**Crystals that contain cobalt, calculated Debye temperature, mean nearest-neighbour distance and longitudinal speed of sound**

The table below holds Debye temperature, mean nearest-neighbour distance and longitudinal speed of sound for 9 crystals that contain cobalt. All values were calculated with MEAM using LAMMPS.

```
crystal,structure,elastic Debye temperature (K),mean nearest-neighbour distance (Å),longitudinal speed of sound (km/s)
MnCo3,R-3m,336.2,2.435,5.36
Mn2FeCo5,I4/mmm,350.0,2.452,5.51
MnCo4Ni3,P-4m2,451.1,2.497,5.85
MnFeCo6,Fm-3m,453.4,2.515,5.99
FeCo7Ni8,Fmmm,485.6,2.489,6.12
FeCo2Ni,P4/mmm,480.5,2.499,6.23
Co3Pd2,I4/mmm,522.6,2.571,6.55
Co3Pd2,C2/m,502.3,2.578,6.61
Co3Pd,C2/m,531.9,2.524,6.78
```

Crystals with a larger mean nearest-neighbour distance mostly have a higher longitudinal speed of sound as well. MnCo4Ni3 and FeCo7Ni8 go against the trend. Mean nearest-neighbour distance: 2.497 Å and 2.489 Å. Longitudinal speed of sound: 5.85 km/s and 6.12 km/s, so the longitudinal speed of sound of MnCo4Ni3 is lower. Range of mean nearest-neighbour distance: from 2.435 Å for MnCo3 to 2.578 Å for Co3Pd2 (C2/m).